Table of electron affinity and ionisation energy for films that contain platinum

All values in the table below are results of calculations with r2SCAN in VASP. They give the electron affinity and ionisation energy of 8 films that contain platinum. The structures used here are those obtained earlier by relaxation with PBEsol.

| crystal | crystal structure | film | electron affinity (eV) | ionisation energy (eV) |
|---|---|---|---|---|
| Rb4PdPtC4(010) | C2/m | 8.0 Å | 1.6 | 2.5 |
| Ba2PtH6(110) | Cmce | 5.4 Å | 1.4 | 3.8 |
| ZrPtGe(110) | half-Heusler | 8.7 Å | 3.9 | 4.0 |
| HfPtSn2Te8(110) | – | 11 Å, Hf at the surface | 4.7 | 5.1 |
| HfPt2TeSe5(010) | Cm | 3.8 Å | 5.0 | 5.6 |
| CsRbPt3S4(110) | Fmm2 | 5.5 Å | 3.0 | 3.4 |
| PtGeO3(010) | Cc | 5.9 Å | 5.5 | 6.2 |
| PdPtSe4(010) | P2_1/c | 11.8 Å | 4.5 | 4.7 |

Of all crystals listed, PtGeO3(010) has the highest ionisation energy (6.2 eV) and Rb4PdPtC4(010) the lowest (2.5 eV). The ionisation energy and the electron affinity tend to rise together across the table. A counterexample is provided by Ba2PtH6(110) and Rb4PdPtC4(010). The ionisation energy is 3.8 eV for Ba2PtH6(110) and 2.5 eV for Rb4PdPtC4(010), so that of Ba2PtH6(110) is higher. The electron affinity is 1.4 eV for Ba2PtH6(110) and 1.6 eV for Rb4PdPtC4(010), so that of Ba2PtH6(110) is smaller.